Table of band gaps, crystals of space group R-3m

The table gives band gaps of 12 crystals of space group R-3m. These are calculated values, obtained with PBE+D3(BJ) in VASP. The input structures had already been relaxed using PBE. Mean atomic mass comes from the chemical formula, not from the calculations.

| crystal | mean atomic mass (u) | band gap (eV) |
|---|---|---|
| Bi | 209.0 | 0.0 |
| Li3Al2 | 15.0 | 0.0 |
| Ce2Zn17 | 73.2 | 0.0 |
| GaInP2 | 61.6 | 0.0 |
| Ca2N | 31.4 | 0.0 |
| CuAg3I4 | 111.8 | 0.3 |
| AgBiO2 | 87.2 | 0.9 |
| Ba2HgB2O6 | 53.9 | 1.5 |
| In4Si3GeO14 | 38.2 | 1.6 |
| RbKH2 | 31.6 | 3.1 |
| RbLaO2 | 64.1 | 3.5 |
| BaCaF4 | 42.2 | 6.3 |

Knowing the band gap of a crystal in this table does not help predict its mean atomic mass.